### Computed volume per atom and band gap for crystals that contain oxygen

For 13 crystals that contain oxygen, the volume per atom and band gap come from calculations with PBEsol in VASP 6.6.1. The table collects them.

```json
[
  {"crystal": "MgAl2O4 (R3m)", "volume per atom (Å³)": 9.45, "band gap (eV)": 4.50},
  {"crystal": "MgMnO2 (R-3m)", "volume per atom (Å³)": 10.07, "band gap (eV)": 0.35},
  {"crystal": "MgCdGe2O6 (R3)", "volume per atom (Å³)": 10.56, "band gap (eV)": 2.48},
  {"crystal": "MgCuO2 (P-4m2)", "volume per atom (Å³)": 10.59, "band gap (eV)": 0.00},
  {"crystal": "GaInO3 (I4/mcm)", "volume per atom (Å³)": 10.83, "band gap (eV)": 0.50},
  {"crystal": "SiGePb2O8 (Pm)", "volume per atom (Å³)": 11.26, "band gap (eV)": 0.23},
  {"crystal": "EuTiO3 (cubic perovskite)", "volume per atom (Å³)": 11.67, "band gap (eV)": 0.00},
  {"crystal": "ScNb2AlO8 (C222)", "volume per atom (Å³)": 12.22, "band gap (eV)": 1.89},
  {"crystal": "CdSi2SnO6 (C2/c)", "volume per atom (Å³)": 12.84, "band gap (eV)": 2.99},
  {"crystal": "Zr3GeO8 (Cm)", "volume per atom (Å³)": 13.33, "band gap (eV)": 3.60},
  {"crystal": "HfTiV2O8 (Pm)", "volume per atom (Å³)": 16.61, "band gap (eV)": 0.00},
  {"crystal": "NdBrO (Cmme)", "volume per atom (Å³)": 19.72, "band gap (eV)": 0.26},
  {"crystal": "Rb3CuO2 (P2_1/c)", "volume per atom (Å³)": 23.19, "band gap (eV)": 1.50}
]
```

In this table, the band gap and the volume per atom show no clear relation.